Results for manganese-doped crystals: change in volume per atom, density of states near the Fermi level and maximum atomic spin moment

All values below come from r2SCAN calculations in the unnamed plane-wave code and give the change in volume per atom, density of states near the Fermi level and maximum atomic spin moment of 19 manganese-doped crystals.

```
crystal   crystal structure                      defect  change in volume (%)  DOS within 0.4 eV of the Fermi level (states/eV per atom)  max. spin moment of an atom (μB)
Cu3Sn              P6_3/mmc  Mn-doped, cell of 24 atoms                 1.191                                                       0.28                             3.914
FeNi3            Cu3Au type  Mn-doped, cell of 32 atoms                 1.081                                                       0.62                             3.581
Ni                      fcc  Mn-doped, cell of 27 atoms                 0.859                                                       1.11                             3.433
WSi2                 I4/mmm  Mn-doped, cell of 27 atoms                 0.822                                                       0.22                             3.679
FeGe2                I4/mcm  Mn-doped, cell of 24 atoms                 0.692                                                       0.40                             2.486
BaFeO3             P6_3/mmc  Mn-doped, cell of 30 atoms                 0.687                                                       0.17                             3.842
CuRh2Si             Heusler  Mn-doped, cell of 32 atoms                 0.664                                                       0.37                             3.930
ZrTi2N3              I4/mmm  Mn-doped, cell of 30 atoms                 0.509                                                       0.36                             3.765
Ti2O3                  R-3c  Mn-doped, cell of 40 atoms                 0.297                                                       0.38                             4.098
FePt3                P4/mmm  Mn-doped, cell of 32 atoms                 0.256                                                       0.70                             4.226
AlRu              CsCl type  Mn-doped, cell of 32 atoms                −0.064                                                       0.72                             3.053
NiSi2              fluorite  Mn-doped, cell of 24 atoms                −0.071                                                       0.22                             3.741
WN                  WC type  Mn-doped, cell of 36 atoms                −0.260                                                       0.45                             3.646
Ti2NbSi2             P4/mbm  Mn-doped, cell of 30 atoms                −0.399                                                       0.49                             3.256
BaRu2O6               P-31m  Mn-doped, cell of 27 atoms                −0.535                                                       0.33                             2.527
WMo                    C2/m  Mn-doped, cell of 24 atoms                −0.612                                                       0.53                             3.280
NbC               rock salt  Mn-doped, cell of 32 atoms                −0.731                                                       0.39                             3.243
TiC               rock salt  Mn-doped, cell of 32 atoms                −0.825                                                       0.14                             2.481
CaYMg4                F-43m  Mn-doped, cell of 24 atoms                −1.237                                                       0.72                             4.380
```

Knowing the change in volume per atom of a crystal here says little about its maximum atomic spin moment. Compare Mn-doped FeGe2 and Mn-doped BaFeO3. Their changes in volume per atom nearly match at 0.692 % and 0.687 %, while their maximum atomic spin moments stand clearly apart at 2.486 μB and 3.842 μB.